Below are 17 crystals of space group Cmme. For each, the table gives Young's modulus and bulk modulus, calculated with PET-MAD-S 1.6 in UPET 0.3.1.

```
crystal,Young's modulus (GPa),bulk modulus (GPa)
Zr2HfTiN4,336.57,220.2
WMoSi4,407.14,196.1
WSiGe,363.49,188.5
TaWMo4,247.92,184.5
VMoGe4,306.39,148.5
NbMo,154.54,146.8
Al4CuW,60.02,100.5
Cu3AsP,76.63,100.2
TiAl4Cu,65.00,94.9
ZrAl4Cu,52.25,90.4
Zn3AsP,89.58,73.0
Mg3AsP,100.70,57.4
Cd3AsP,53.74,57.1
SnBi2Se4,62.72,48.3
Cd3SbAs,33.82,44.8
ScInGeTe4,56.06,41.2
Cd3BiAs,27.13,37.3
```

Zr2HfTiN4 has the highest bulk modulus in the table, at 220.2 GPa. Cd3BiAs has the lowest bulk modulus, at 37.3 GPa. In most cases, the bulk modulus is higher when the Young's modulus is higher. This is a tendency, not a law.

Not every crystal fits. Mg3AsP has a higher Young's modulus than Al4CuW (100.70 GPa against 60.02 GPa), but a lower bulk modulus (57.4 GPa against 100.5 GPa). Look also at SnBi2Se4 and ZrAl4Cu. With 62.72 GPa, SnBi2Se4 has the higher Young's modulus of the two, while ZrAl4Cu has 52.25 GPa. In bulk modulus, though, SnBi2Se4 comes out lower, with 48.3 GPa against 90.4 GPa for ZrAl4Cu. A mean bulk modulus of 169.0 GPa holds for the 4 crystals that contain molybdenum. The remaining crystals average 88.8 GPa.